Crystals of space group P2/m that contain nitrogen: volume per atom and lattice parameter b

For 17 crystals of space group P2/m that contain nitrogen, the volume per atom and lattice parameter b were calculated with PET-MAD-S 1.6 using UPET 0.3.1, and the results are given below.

| crystal | volume per atom (Å³) | b (Å) |
|---|---|---|
| Y2ScAlN4 | 12.288 | 3.256 |
| YAl5N6 | 9.345 | 2.971 |
| Sc3Ga2InN6 | 10.929 | 3.147 |
| Y6ScInN8 | 14.031 | 3.418 |
| YGa2InN4 | 11.428 | 3.219 |
| Sc2AlInN4 | 10.887 | 3.150 |
| Sc3GaIn2N6 | 11.416 | 3.192 |
| Y5InN6 | 14.387 | 3.448 |
| YSc4InN6 | 12.071 | 3.247 |
| ScGaN2 | 10.395 | 3.089 |
| ZrHf2N2 | 14.115 | 3.231 |
| TaMo3N4 | 10.208 | 2.869 |
| TiMo3N4 | 9.955 | 2.868 |
| Al5InN6 | 9.015 | 2.936 |
| VMo3N4 | 9.710 | 2.830 |
| Y2ScGaN4 | 12.595 | 3.278 |
| ZrWMo2N4 | 10.575 | 2.926 |

The volume per atom and the lattice parameter b tend to rise together: a larger volume per atom usually goes with a larger lattice parameter b. Compare TaMo3N4 and YAl5N6: the volume per atom is 10.208 Å³ for TaMo3N4 and 9.345 Å³ for YAl5N6, while the lattice parameter b is 2.869 Å and 2.971 Å. So the crystal with the larger volume per atom here has the smaller lattice parameter b. TiMo3N4 compared with Al5InN6 gives a second exception. Its volume per atom is larger (9.955 Å³ against 9.015 Å³), and its lattice parameter b is nevertheless smaller (2.868 Å against 2.936 Å). The lattice parameter b is largest for Y5InN6 (3.448 Å) and smallest for VMo3N4 (2.830 Å). Splitting the table gives a mean lattice parameter b of 2.873 Å for the 4 crystals that contain molybdenum and 3.199 Å for all others.